### Films with (11-20) faces and their ionisation energy, electron affinity and band gap

This table collects ionisation energy, electron affinity and band gap for 14 films with (11-20) faces, each calculated with AM05 in SIESTA 5.4.2. The calculations start from structures already relaxed with PBE.

```
crystal,crystal structure,film,ionisation energy (eV),electron affinity (eV),band gap (eV)
CsMgCl3(11-20),P6_3/mmc,7.4 Å,6.57,1.2,5.4
AlH3(11-20),R-3c,11.2 Å,6.34,4.9,1.5
CdZnS2(11-20),P3m1,6.0 Å,6.11,3.6,2.5
Al3AsP2(11-20),P3m1,7.9 Å,5.38,4.1,1.2
Al2GaP3(11-20),P3m1,5.8 Å,5.34,4.9,0.4
Al2In3P5(11-20),R3m,8.2 Å,5.34,3.9,1.5
AlGaSbAs(11-20),R3m,4.2 Å,5.08,3.5,1.6
In3As2P(11-20),P3m1,8.6 Å,4.93,3.9,1.1
Ga2BiP(11-20),R3m,4.2 Å,4.75,3.4,1.4
Ga3SbAs2(11-20),P3m1,8.4 Å,4.70,3.7,1.0
TiSi3C4(11-20),P3m1,6.3 Å,4.68,3.6,1.0
Al2InSb3(11-20),P3m1,9.0 Å,4.62,3.7,0.9
GaInSb2(11-20),R3m,9.1 Å,4.45,3.7,0.7
Al2BiAs(11-20),P3m1,10.7 Å,4.37,3.6,0.8
```

Crystals with a larger band gap mostly have a higher ionisation energy as well. The trend does not hold for Ga3SbAs2(11-20) and Al2GaP3(11-20). Although the band gap of Ga3SbAs2(11-20) is larger (1.0 eV versus 0.4 eV), its ionisation energy is lower (4.70 eV versus 5.34 eV). AlGaSbAs(11-20) and Al3AsP2(11-20) are another exception. AlGaSbAs(11-20) has the larger band gap (1.6 eV against 1.2 eV), yet its ionisation energy is lower, at 5.08 eV compared with 5.38 eV. At the top of the range in band gap stands CsMgCl3(11-20) with 5.4 eV. At the bottom stands Al2GaP3(11-20) with 0.4 eV.